## Surface energy and maximum atomic spin moment of films that contain strontium

The table below lists surface energy and maximum atomic spin moment for 6 films that contain strontium. All values were calculated with PBE in GPAW 26.7.0.

```
crystal         crystal structure    film  surface energy (J/m²)  max. spin moment of an atom (μB)
Sr2MnO4(001)               I4/mmm  12.5 Å                  0.537                               2.6
Sr2VO4(001)                I4/mmm  19.1 Å                  0.601                               0.8
Sr2CrO4(001)               I4/mmm   6.4 Å                  0.576                               1.8
Sr2CoReO6(100)               I4/m   5.6 Å                  0.690                               2.1
Sr2FeO4(001)               I4/mmm  18.7 Å                  0.496                               2.8
SrCo2As2(101)              I4/mmm   3.8 Å                  0.890                               0.9
```

The surface energy and the maximum atomic spin moment broadly move in opposite directions: where the surface energy is higher, the maximum atomic spin moment is mostly smaller. Sr2CoReO6(100) and Sr2VO4(001) go against this trend: Sr2CoReO6(100) has the higher surface energy of the two (0.690 J/m² against 0.601 J/m²), yet its maximum atomic spin moment is larger (2.1 μB against 0.8 μB).